I ran LDA calculations in JDFTx 1.7.0 for 12 crystals of two elements, and the table collects the resulting density and volume per atom. No calculation lies behind the mean atomic mass. The formula fixes it.

| crystal | structure | density (g/cm³) | mean atomic mass (u) | volume per atom (Å³) |
|---|---|---|---|---|
| MgB2 | P6/mmm | 2.76 | 15 | 9.20 |
| Na2Te | antifluorite | 3.21 | 58 | 29.98 |
| CO2 | I-42d | 3.31 | 15 | 7.36 |
| AlN | wurtzite | 3.35 | 20 | 10.15 |
| BaC2 | I4/mmm | 4.12 | 54 | 21.67 |
| InP | wurtzite | 4.91 | 73 | 24.66 |
| AlFe | CsCl type | 6.14 | 41 | 11.20 |
| BaF2 | P6_3/mmc | 6.21 | 58 | 15.62 |
| AlNi | CsCl type | 6.22 | 43 | 11.44 |
| HgI2 | Cmc2_1 | 6.90 | 151 | 36.45 |
| PbS | Cmcm | 8.20 | 120 | 24.23 |
| SrIr2 | cubic Laves | 14.37 | 157 | 18.19 |

Crystals with a higher density mostly turn out to have a higher mean atomic mass as well. The rule does not hold for AlFe compared with Na2Te. Its density is higher (6.14 g/cm³ versus 3.21 g/cm³), but its mean atomic mass is lower (41 u versus 58 u). I find the comparison between Na2Te and AlFe instructive. Na2Te has the heavier atoms, but each takes up 29.98 Å³, against 11.20 Å³ in AlFe. Since density is the mean atomic mass divided by the volume per atom, that larger volume is what makes Na2Te the less dense crystal. A second exception involves AlNi and InP: AlNi has the higher density (6.22 g/cm³ against 4.91 g/cm³), yet its mean atomic mass of 43 u is lower than the 73 u of InP. Although the atoms of InP are heavier than those of AlNi, it ends up less dense. Each atom in InP occupies 24.66 Å³, while in AlNi it occupies 11.44 Å³, and with density defined as mean atomic mass over volume per atom, this difference in volume decides the matter.